# Crystals of space group P4mm that contain germanium: lattice parameter c and formation energy

For 8 crystals of space group P4mm that contain germanium, the lattice parameter c and formation energy were calculated with HSE06. The calculations were done in the unnamed plane-wave code. The table shows the results. The mean atomic mass depends only on the chemical formula. It is therefore not a calculated property.

| crystal | mean atomic mass (u) | c (Å) | formation energy (eV/atom) |
|---|---|---|---|
| Ni2Ir2SiGe | 100 | 6.0959 | -0.380 |
| Ni2Pt2SiGe | 101 | 6.0970 | -0.639 |
| Ni2Ru2SiGe | 70 | 6.1267 | -0.421 |
| Ni2Pd2SiGe | 72 | 6.1423 | -0.673 |
| Ti2W2SiGe | 94 | 6.9504 | -0.371 |
| Ti2V2SiGe | 50 | 6.9797 | -0.741 |
| Ti2Mo2SiGe | 65 | 7.0026 | -0.494 |
| Zr2Ti2SiGe | 63 | 7.3360 | -0.462 |

- The table spans values of the lattice parameter c from 6.0959 Å to 7.3360 Å. The top value is found for Zr2Ti2SiGe. The bottom value is found for Ni2Ir2SiGe.
- In most cases, a higher mean atomic mass goes with a smaller lattice parameter c.
- Comparing Ti2W2SiGe and Ni2Ru2SiGe shows an exception. The mean atomic mass is higher for Ti2W2SiGe (94 u) than for Ni2Ru2SiGe (70 u). The lattice parameter c, however, is larger for Ti2W2SiGe (6.9504 Å) than for Ni2Ru2SiGe (6.1267 Å).
- The 4 crystals that contain titanium have a mean lattice parameter c of 7.0672 Å. The other crystals have a mean lattice parameter c of 6.1155 Å.